All values in the table were calculated with r2SCAN in VASP and give the minimum optical phonon frequency, maximum zone-centre phonon frequency without LO shift and lattice parameter a of 12 crystals with the antifluorite structure.

| crystal | min. optical phonon at Γ (cm⁻¹) | max. phonon at Γ, no LO shift (cm⁻¹) | a (Å) |
|---|---|---|---|
| Cu2C | 210.43 | 346.3 | 4.94 |
| Ni2Si | 250.03 | 405.1 | 5.26 |
| Ag2O | −125.44 | 108.0 | 5.71 |
| Mg2Ni | 211.22 | 275.9 | 6.08 |
| In2Ni | 139.21 | 178.8 | 6.17 |
| Cd2Pt | 121.62 | 136.4 | 6.40 |
| In2Pd | 128.01 | 150.6 | 6.40 |
| In2Si | 104.08 | 170.5 | 6.71 |
| Cd2Pb | 77.19 | 88.1 | 7.03 |
| Mg2Bi | 145.57 | 152.1 | 7.07 |
| Rb2S | 81.78 | 147.6 | 7.77 |
| Rb2Te | 70.91 | 83.2 | 8.56 |

In the table, the largest lattice parameter a belongs to Rb2Te (8.56 Å) and the smallest lattice parameter a to Cu2C (4.94 Å). A larger lattice parameter a mostly goes with a lower maximum zone-centre phonon frequency without LO shift.

One exception is In2Si, whose lattice parameter a (6.71 Å) is larger than that of Ag2O (5.71 Å) while its maximum zone-centre phonon frequency without LO shift (170.5 cm⁻¹) is higher than that of Ag2O (108.0 cm⁻¹). Mg2Bi is a further exception: its lattice parameter a is larger than that of Cd2Pt (7.07 Å vs. 6.40 Å), yet its maximum zone-centre phonon frequency without LO shift is higher than that of Cd2Pt (152.1 cm⁻¹ vs. 136.4 cm⁻¹). Averaged over the 3 crystals that contain nickel, the lattice parameter a is 5.84 Å. The remaining crystals average 6.73 Å. In the table, imaginary frequencies appear with a negative sign. Such a mode means that the structure is not stable as given.